### Computed density of states near the Fermi level and Fermi velocity across crystals of two elements

The table below lists the density of states near the Fermi level and Fermi velocity of 6 crystals of two elements, calculated with MS-PBEl in VASP. Structures used here had been relaxed beforehand with r2SCAN. Mean atomic mass in the table comes from the chemical formula, not from the calculations.

| crystal | structure | mean atomic mass (u) | DOS within 0.2 eV of the Fermi level (states/eV per atom) | mean Fermi velocity (×10⁵ m/s) |
|---|---|---|---|---|
| ZnAu3 | Cmmm | 164.1 | 0.29 | 9.4 |
| CuAu3 | Cmmm | 163.6 | 0.30 | 10.6 |
| CoS | NiAs type | 45.5 | 0.49 | 4.1 |
| AgAu3 | Cmmm | 174.7 | 0.30 | 11.6 |
| AlNi | C2/m | 42.8 | 0.37 | 4.9 |
| AlNi | CsCl type | 42.8 | 0.41 | 7.1 |

Fermi velocity ranges from 4.1 ×10⁵ m/s for CoS up to 11.6 ×10⁵ m/s for AgAu3. Crystals with a higher Fermi velocity mostly have a higher mean atomic mass as well, though not in every case. One exception: AlNi (CsCl type) has the higher Fermi velocity (7.1 ×10⁵ m/s against 4.1 ×10⁵ m/s for CoS), yet its mean atomic mass (42.8 u) is lower than that of CoS (45.5 u). The 3 crystals that contain gold have a mean Fermi velocity of 10.5 ×10⁵ m/s. The others average 5.4 ×10⁵ m/s.